Calculated volume per atom and maximum atomic spin moment of crystals that contain platinum

We calculated the volume per atom and maximum atomic spin moment of 11 crystals that contain platinum with PBEsol, using VASP, and list them in the following table.

| crystal | volume per atom (Å³) | max. spin moment of an atom (μB) |
|---|---|---|
| FeNiPt (Imm2) | 12.41 | 2.820 |
| MnFe3Pt2 (P4/mmm) | 13.02 | 2.995 |
| CoNiCuPt (Pmmm) | 11.94 | 1.769 |
| Nb2Co2NiPtSi4 (C222) | 13.20 | 0.212 |
| FeNi3PtIr3 (P-4m2) | 12.52 | 2.447 |
| Ni6PdPt (Pmm2) | 11.60 | 0.707 |
| Co2Ni3Pd2Pt (Pmm2) | 12.18 | 1.870 |
| MnFe2Ni5Pt4 (Pmm2) | 12.43 | 3.446 |
| Mn2Ni5Pt (P4/mmm) | 11.46 | 3.236 |
| Fe3NiPt3Ir (P2/m) | 13.24 | 2.950 |
| Ni2Pt3Ru (C2/m) | 13.37 | 0.525 |

Ni2Pt3Ru has the largest volume per atom (13.37 Å³) and Mn2Ni5Pt the smallest volume per atom (11.46 Å³). Compared across the table, volume per atom and maximum atomic spin moment follow no evident pattern. For Nb2Co2NiPtSi4 and Fe3NiPt3Ir, the volume per atom is almost the same, 13.20 Å³ and 13.24 Å³, whereas the maximum atomic spin moment is clearly different, 0.212 μB and 2.950 μB.